**Values of minimum direct gaps for crystals that contain silicon**

This table lists the minimum direct gaps of 7 crystals that contain silicon, calculated with PBE in FLEUR. Before these calculations, all structures had been relaxed with PBEsol. The mean atomic mass column comes straight from the chemical formula, not from the calculations.

| crystal | minimum direct gap (eV) | mean atomic mass (u) |
|---|---|---|
| Mg4SiGeO8 (F-43m) | 4.0 | 23.28 |
| SrCaSi (Pnma) | 0.4 | 51.93 |
| Si3GeO8 (Pmmm) | 3.9 | 23.74 |
| MgSiN2 (R3m) | 1.6 | 20.10 |
| Si5Ge (P-3m1) | 0.8 | 35.51 |
| Si2GeSn (P-4m2) | 0.2 | 61.88 |
| Zr5SiN8 (F-43m) | 0.9 | 42.59 |

The largest minimum direct gap in the table belongs to Mg4SiGeO8, at 4.0 eV, and the smallest minimum direct gap belongs to Si2GeSn, at 0.2 eV. There is a general tendency here: the mean atomic mass is mostly lower where the minimum direct gap is larger. Not every pair fits. The minimum direct gap of Mg4SiGeO8 is larger than that of MgSiN2 (4.0 eV against 1.6 eV), and still the mean atomic mass of Mg4SiGeO8 is higher (23.28 u against 20.10 u).